Computed band gap and effective hole mass of crystals that contain silicon

This file holds band gap and effective hole mass for 7 crystals that contain silicon. The values come from vdW-DF calculations run in SIESTA 5.4.2. Before these calculations, all structures had been relaxed with PBEsol. Note on mean atomic mass: it is derived from the formula alone.

| crystal | band gap (eV) | hole mass (mₑ) | mean atomic mass (u) |
|---|---|---|---|
| Si3Ge3SnC (Cm) | 0.379 | 0.196 | 54.11 |
| Mg2SiGeN4 (Pc) | 3.741 | 1.711 | 25.67 |
| SiGeSn2N4 (Cm) | 0.772 | 0.617 | 49.27 |
| Zn2SiGeN4 (Pc) | 3.101 | 1.091 | 35.94 |
| SiC (R3m) | 2.020 | 0.651 | 20.05 |
| Si3SnO8 (P2/m) | 3.015 | 1.403 | 27.58 |
| MgSiO3 (C2/m) | 4.788 | 2.788 | 20.08 |

- MgSiO3 has the largest effective hole mass in the table, 2.788 mₑ. Si3Ge3SnC has the smallest effective hole mass, 0.196 mₑ.
- In most cases, the effective hole mass is larger where the band gap is larger. This is a tendency, not a rule.
- Compare Zn2SiGeN4 and Si3SnO8. Zn2SiGeN4 has the larger band gap, 3.101 eV against 3.015 eV. But its effective hole mass is smaller, 1.091 mₑ against 1.403 mₑ.